The table lists the formation energy and effective electron mass of 12 crystals that contain zinc. All values were calculated with PBEsol in VASP.

```
crystal      structure  formation energy (eV/atom)  electron mass (mₑ)
K2ZnS2O6          R-3m                     -1.6605                0.53
ZnCdPbSe3         P3m1                     -0.4475                0.52
Zn2SiGeP4           Pc                     -0.2527                0.43
Mg5ZnO6           Cmmm                     -2.5883                0.32
Mg3ZnGe2O8       P-3m1                     -2.1607                0.32
Zn4SiSnO8          I-4                     -1.7529                0.25
MgZnSn2O6           Cm                     -1.8569                0.24
ZnAlGa3CdO8        R3m                     -2.0018                0.24
Mg2ZnCdS2O2         Pm                     -1.4640                0.21
Zn3PbTe2Se2         Cm                     -0.3881                0.18
ZnAlCdAgS4         I-4                     -0.7367                0.18
Zn3CdSeS3           Cm                     -0.7070                0.14
```

Sorting by formation energy gives no clear order in the effective electron mass. The formation energy is highest for Zn2SiGeP4, -0.2527 eV/atom, and lowest for Mg5ZnO6, -2.5883 eV/atom.